Calculations with LDA, run in FLEUR MaX-R8.1, supply the minimum direct gaps of the 7 crystals of space group R-3m in the table. The structures we use had previously been relaxed with a different method, r2SCAN. We derive the mean atomic mass from the formula rather than from the calculations.

```json
[
  {"crystal": "Mg2NCl", "mean atomic mass (u)": 24.5, "minimum direct gap (eV)": 2.41},
  {"crystal": "Ca2NCl", "mean atomic mass (u)": 32.4, "minimum direct gap (eV)": 2.22},
  {"crystal": "B", "mean atomic mass (u)": 10.8, "minimum direct gap (eV)": 1.85},
  {"crystal": "Sr2NCl", "mean atomic mass (u)": 56.2, "minimum direct gap (eV)": 1.78},
  {"crystal": "Y2ScGaN4", "mean atomic mass (u)": 43.6, "minimum direct gap (eV)": 1.33},
  {"crystal": "NaNbN2", "mean atomic mass (u)": 36.0, "minimum direct gap (eV)": 1.29},
  {"crystal": "Ba2NCl", "mean atomic mass (u)": 81.0, "minimum direct gap (eV)": 0.94}
]
```

At the top of the range in minimum direct gap stands Mg2NCl with 2.41 eV. At the bottom stands Ba2NCl with 0.94 eV. As a rule, the crystals with the higher mean atomic mass show the smaller minimum direct gap. One exception involves Sr2NCl and NaNbN2. Although Sr2NCl has the higher mean atomic mass, with 56.2 u against 36.0 u, its minimum direct gap of 1.78 eV is larger than that of NaNbN2, 1.29 eV. Replacing one element by the next in its group lowers the minimum direct gap each time: Mg2NCl 2.41 eV, Ca2NCl 2.22 eV, Sr2NCl 1.78 eV, Ba2NCl 0.94 eV.